## Crystals that contain magnesium: density, volume per atom and formation energy

For a first look at crystals that contain magnesium, the table shows the density, volume per atom and formation energy of 11 of them, as calculated with PET-MAD-S 1.6+D3(BJ) in UPET 0.3.1. Unlike the other columns, the mean atomic mass is not calculated from the crystal structure but from the formula alone.

```
crystal,structure,density (g/cm³),volume per atom (Å³),mean atomic mass (u),formation energy (eV/atom)
Mg3Cd5Te8,Pm,5.064,33.94,103.49,-0.7427
MgCdSe2,P3m1,4.517,27.08,73.66,-1.1042
Mg3CdS4,Cm,2.831,22.99,39.20,-1.5105
Ca2Mg4Bi3As,Cm,5.257,27.77,87.92,-0.7972
CaMgF4,Pmmn,3.358,11.57,23.40,-3.9849
MgZnTe2,P-4m2,4.710,30.40,86.22,-0.8006
Ca3MgCl8,C2/m,2.269,26.11,35.68,-2.6335
Mg2Cd3Te5,R3m,5.009,33.94,102.38,-0.7530
CsMgBr3,P6_3/mmc,4.126,31.95,79.39,-2.0951
MgAg2GeS4,Ama2,4.157,22.01,55.11,-0.6926
Li2MgHgF6,P4/mmm,3.870,15.14,35.28,-2.5101
```

There is a tendency here: a higher mean atomic mass usually goes along with a higher density. Mg3CdS4 and Li2MgHgF6 go against this. With 39.20 u, Mg3CdS4 has the higher mean atomic mass (for Li2MgHgF6 it is 35.28 u), but the density of Mg3CdS4, 2.831 g/cm³, is lower than that of Li2MgHgF6, 3.870 g/cm³.

You might expect the crystal with heavier atoms to be denser. For Mg3CdS4 and Li2MgHgF6 it goes the other way, because the atoms of Mg3CdS4 take up more room (22.99 Å³ against 15.14 Å³). Density is simply mean atomic mass divided by volume per atom, so the volume wins here. Likewise, Ca3MgCl8 has a higher mean atomic mass than CaMgF4 (35.68 u and 23.40 u), and still its density (2.269 g/cm³) is lower than that of CaMgF4 (3.358 g/cm³). Each atom in Ca3MgCl8 takes up 26.11 Å³, while each atom in CaMgF4 takes up 11.57 Å³. This difference in volume is why Ca3MgCl8 is less dense, even with its heavier atoms. The density runs from 2.269 g/cm³ for Ca3MgCl8 up to 5.257 g/cm³ for Ca2Mg4Bi3As. Ca3MgCl8 and Li2MgHgF6 are close in mean atomic mass, 35.68 u against 35.28 u, yet they differ clearly in density, 2.269 g/cm³ against 3.870 g/cm³.